For 10 crystals of space group Cm, the table gives the formation energy, density and mean nearest-neighbour distance as we calculate them with PET-OMAD-S, using UPET. The mean atomic mass does not come from the calculations: it follows from the formula.

| crystal | formation energy (eV/atom) | density (g/cm³) | mean nearest-neighbour distance (Å) | mean atomic mass (u) |
|---|---|---|---|---|
| MgCdTe2 | -0.599 | 4.8 | 2.79 | 98 |
| CdPbS2 | -0.536 | 7.1 | 2.76 | 96 |
| ZnCd6Te6Se | -0.403 | 5.8 | 2.71 | 113 |
| Al3Ga3Sb2As3P | -0.293 | 4.5 | 2.45 | 66 |
| Ge3SnS4 | -0.340 | 4.7 | 2.43 | 58 |
| Al3In3As2P4 | -0.342 | 4.1 | 2.42 | 58 |
| In4AsN3 | 0.118 | 6.6 | 2.23 | 72 |
| Sc2Al3In2N7 | -1.004 | 5.7 | 2.06 | 36 |
| Y2Sc2Al3N7 | -1.514 | 4.7 | 2.03 | 32 |
| Si4GeSnC6 | 0.088 | 4.5 | 1.91 | 31 |

Of all entries, MgCdTe2 shows the largest mean nearest-neighbour distance (2.79 Å) and Si4GeSnC6 the smallest mean nearest-neighbour distance (1.91 Å). We see mean atomic mass and mean nearest-neighbour distance move together in most rows: a crystal with a higher mean atomic mass usually has a larger mean nearest-neighbour distance. The tendency does not hold for In4AsN3 and Ge3SnS4. Although In4AsN3 has the higher mean atomic mass of the two, 72 u against 58 u, its mean nearest-neighbour distance of 2.23 Å is smaller than the 2.43 Å of Ge3SnS4. The results say nothing about whether all of these crystals can be made. Some of them exist only on paper.